The table below lists the calculated change in volume per atom and distance to the site's neighbours of 8 point defects in crystals that contain arsenic. All values were obtained with GFN1-xTB in tblite 0.8.0.

\begin{tabular}{lrrrr}
\hline
crystal & crystal structure & defect & change in volume (\%) & mean distance to neighbours (Å) \\
\hline
AlGa2As3 & P3m1 & 16.7\% Bi & 10.0 & 2.6551 \\
Ga3As2P & P3m1 & C-doped, +0.5\% biaxial strain in the (0001) plane, cell of 24 atoms & -2.0 & 2.1714 \\
Al2Ga2AsP3 & Pm & 25\% Pb, +3.6\% biaxial strain in the (100) plane & 3.0 & 2.7089 \\
AlAs & zinc blende & P-doped, cell of 54 atoms & 0.8 & 2.5778 \\
Ga3AlAs4 & Pm & 8.33\% Zn & 0.1 & 2.5517 \\
Al2AsP & Cm & Cd-doped, −3.6\% biaxial strain in the (11-20) plane, cell of 36 atoms & 1.5 & 2.6232 \\
Al3Ga3SbAs5 & P3m1 & Zn-doped, cell of 48 atoms & 0.0 & 2.5482 \\
Al2Ga2InAs5 & R3m & 16.7\% Sn & 0.6 & 2.6836 \\
\hline
\end{tabular}

At the upper end of the distance to the site's neighbours column stands Al2Ga2AsP3 with 25% Pb with 2.7089 Å. At the lower end stands C-doped Ga3As2P with 2.1714 Å. When the crystals are compared pairwise, the one with the larger distance to the site's neighbours mostly has the larger change in volume per atom too. Against this trend, Al2Ga2InAs5 with 16.7% Sn has a larger distance to the site's neighbours than Cd-doped Al2AsP (2.6836 Å versus 2.6232 Å), and still the change in volume per atom of Al2Ga2InAs5 with 16.7% Sn is smaller: 0.6 % against 1.5 %.